### Calculated density and longitudinal speed of sound of elemental crystals

This table covers 13 elemental crystals. Their density and longitudinal speed of sound were obtained from calculations with MEAM in LAMMPS.

```
crystal        density (g/cm³)  longitudinal speed of sound (km/s)
C (diamond)                3.5                                15.3
Si (P6_3/mmc)              2.3                                 9.7
Si (diamond)               2.3                                 8.9
Al (P6_3/mmc)              2.7                                 6.7
Li (hcp)                   0.5                                 6.2
Mg (fcc)                   1.7                                 5.9
Co (Fd-3m)                 8.5                                 5.9
Co (bcc)                   8.8                                 5.8
Ir (hcp)                  22.5                                 5.4
Cu (fcc)                   8.9                                 4.9
Pd (hcp)                  12.0                                 4.7
Pd (fcc)                  12.0                                 4.7
Zr (P6/mmm)                6.5                                 4.4
```

A higher density tends to go with a lower longitudinal speed of sound, although not in every case. C has a higher density than Li (3.5 g/cm³ against 0.5 g/cm³), yet its longitudinal speed of sound is higher, at 15.3 km/s against 6.2 km/s.